Calculated maximum atomic spin moments for crystals that contain oxygen

What follows are calculated maximum atomic spin moments for 12 crystals that contain oxygen. I did the calculations in SIESTA 5.4.2 at the LDA level. The structures themselves come from an earlier relaxation with r2SCAN. Keep in mind that the mean atomic mass is not a computed result. It is fixed by the composition.

```
crystal            mean atomic mass (u)  max. spin moment of an atom (μB)
ZrHf2MoO8 (P-42m)                  56.0                             1.522
Hf2TiVO8 (Pmm2)                    48.6                             0.864
BaMnO3 (P6_3/mmc)                  48.1                             2.575
TaV2MoO6 (R3)                      47.5                             1.460
SrCuO2 (Cmcm)                      45.8                             0.000
BaSrMn2O6 (P-6m2)                  43.1                             2.572
Zr3MoO8 (C222)                     41.5                             1.456
Sr2VO4 (I4/mmm)                    41.5                             0.679
V3WO8 (Cmmm)                       38.7                             1.494
Nb3VO8 (Pmmm)                      38.1                             1.812
ZrVO4 (Pc)                         34.4                             0.955
Ca2Cr2O5 (Pbam)                    29.3                             2.607
```

The spread in maximum atomic spin moment is set by Ca2Cr2O5, at 2.607 μB, and SrCuO2, at 0.000 μB. I looked for a trend between mean atomic mass and maximum atomic spin moment, but the values look scattered. I find almost equal mean atomic masses for Hf2TiVO8 and BaMnO3, 48.6 u and 48.1 u, yet the maximum atomic spin moment is 0.864 μB for one and 2.575 μB for the other.